The table below lists the distance to the site's neighbours, change in volume per atom and density of states near the Fermi level of 6 point defects in crystals that contain palladium, all calculated with rev-vdW-DF2 in VASP.

```
crystal,crystal structure,defect,mean distance to neighbours (Å),change in volume (%),DOS within 0.4 eV of the Fermi level (states/eV per atom)
PdPtTeS,R3m,"P-doped, cell of 28 atoms",2.335,0.57,0.483
PdSe2,Pa-3,12.5% Co,2.421,-2.61,0.598
PdPtTe2,R3m,7.14% As,2.463,-1.21,0.491
PdPtS4,P2/m,"Sn-doped, cell of 24 atoms",2.562,5.31,0.204
PdPtTe2S2,Pm,"Br-doped, cell of 24 atoms",2.697,2.68,0.409
Pd2Se3S,P2_1,"I-doped, cell of 24 atoms",2.732,2.08,0.362
```

Of all the entries, Sn-doped PdPtS4 reaches the largest change in volume per atom and PdSe2 with 12.5% Co the smallest change in volume per atom, at 5.31 % and −2.61 % respectively. On the whole, a larger change in volume per atom goes with a lower density of states near the Fermi level in this table. Against this trend, Br-doped PdPtTe2S2 has a larger change in volume per atom than I-doped Pd2Se3S (2.68 % and 2.08 %), but a density of states near the Fermi level that is higher, 0.409 states/eV per atom as opposed to 0.362 states/eV per atom.